# Table of work function and mean nearest-neighbour distance for single layers that contain tellurium

The following table holds calculated work function and mean nearest-neighbour distance for 10 single layers that contain tellurium. The calculations used PBEsol and were run in VASP 6.6.1.

```
crystal      work function (eV)  mean nearest-neighbour distance (Å)
Zr2Ti2TeSe7                5.24                               2.5868
HfSnTe4                    5.17                               2.8735
Zr2PTe2                    5.10                               2.7204
TaMoTe4                    5.00                               2.7286
Ti2PTe2                    5.00                               2.5720
Hf2PTe2                    4.91                               2.6962
Sc2GeTe4                   4.90                               2.8277
GaGeSbTe4                  4.84                               2.8609
Fe2TeSe                    4.48                               2.4005
ReWTe4                     4.39                               2.6860
```

With 5.24 eV, Zr2Ti2TeSe7 has the largest work function of all, while the work function of ReWTe4, 4.39 eV, is the smallest in the table. Between mean nearest-neighbour distance and work function, the values in the table reveal no clear connection.